## Calculated ionisation energy and minimum direct gap for a set of films that contain germanium

The table below gives the ionisation energy and minimum direct gap of 13 films that contain germanium, all calculated with PBEsol in VASP.

| crystal | crystal structure | film | ionisation energy (eV) | minimum direct gap (eV) |
|---|---|---|---|---|
| MgGeO3(001) | C2/m | 6.2 Å | 7.01 | 2.97 |
| Si3Ge(110) | Cmcm | 19.0 Å, H-capped | 4.57 | 0.72 |
| GeSn4Te5(100) | I4 | 4.9 Å | 4.28 | 0.24 |
| Sc2GeTe2Se2(100) | Imm2 | 8.4 Å | 4.54 | 0.57 |
| Ge2SnSe3(11-20) | P3m1 | 8.0 Å | 4.77 | 0.77 |
| SiGeO4(100) | Pmn2_1 | 8.3 Å | 6.90 | 1.08 |
| SiGe(11-20) | wurtzite | 5.8 Å, H-capped | 5.07 | 2.47 |
| GeSnTeSe(11-20) | R3m | 8.3 Å | 4.66 | 0.69 |
| GeSe2(010) | Fdd2 | 15.7 Å | 5.82 | 1.33 |
| GeSnS2(010) | Cm | 7.8 Å | 4.67 | 0.93 |
| GeSiC2(11-20) | R3m | 7.9 Å, H-capped | 4.79 | 2.20 |
| Hg5Ge3Pb2S5(11-20) | – | 9 Å, Pb at the surface | 4.17 | 0.94 |
| Al2SiGeO7(010) | Cm | 7.9 Å | 7.41 | 2.94 |

As a tendency, a higher ionisation energy goes with a larger minimum direct gap. GeSnTeSe(11-20) and Hg5Ge3Pb2S5(11-20) go against this. The ionisation energy of GeSnTeSe(11-20) is higher (4.66 eV against 4.17 eV), but its minimum direct gap is smaller (0.69 eV against 0.94 eV). For the 3 crystals that contain oxygen, the ionisation energy averages 7.11 eV. The remaining crystals average 4.73 eV.